### Computed values of effective hole mass and band gap for crystals of space group P-3m1

Calculations with PBE in SIESTA gave the effective hole mass and band gap of 6 crystals of space group P-3m1, which are collected in this table.

```
crystal      hole mass (mₑ)  band gap (eV)
YScAl2O6              1.181            3.8
Ca2Li2Mg2O5           0.985            4.0
LaScAl2O6             1.676            3.5
Y2GaH9                0.596            2.1
Mg3P2                 0.287            1.2
SnSiO4                2.180            1.4
```

No crystal in the table had a band gap above that of Ca2Li2Mg2O5, which was 4.0 eV, or below that of Mg3P2, which was 1.2 eV. The band gaps did not follow the effective hole masses in any clear way.